Crystals of two elements: elastic constant C11 and Poisson's ratio

The table below lists 11 crystals of two elements with their elastic constant C11 and Poisson's ratio, all of them calculated with r2SCAN+D3(BJ) in the unnamed plane-wave code.

\begin{tabular}{lrrr}
\hline
crystal & structure & C11 (GPa) & Poisson's ratio \\
\hline
SiS2 & CdI2 type & 217.05 & 0.21 \\
Al2O3 & R-3 & 499.52 & 0.23 \\
NiO2 & P6\_3mc & 389.14 & 0.24 \\
SiS2 & P4\_2/nmc & 190.88 & 0.25 \\
TaSe2 & P6\_3/mmc & 169.05 & 0.27 \\
InP & zinc blende & 100.20 & 0.29 \\
Se2C & rutile & 6.29 & 0.32 \\
SnTe2 & P4\_2/nmc & 63.34 & 0.33 \\
CdTe & wurtzite & 60.92 & 0.36 \\
CdSe & wurtzite & 73.79 & 0.38 \\
CdS & wurtzite & 85.77 & 0.38 \\
\hline
\end{tabular}

If you sort by Poisson's ratio, the elastic constants C11 tend to drop as you go, so a higher Poisson's ratio mostly goes with a lower elastic constant C11. An exception is CdS: its Poisson's ratio is higher than that of Se2C (0.38 against 0.32), yet its elastic constant C11 is higher (85.77 GPa against 6.29 GPa). The 3 crystals that contain cadmium have a mean Poisson's ratio of 0.37, while the others average 0.27.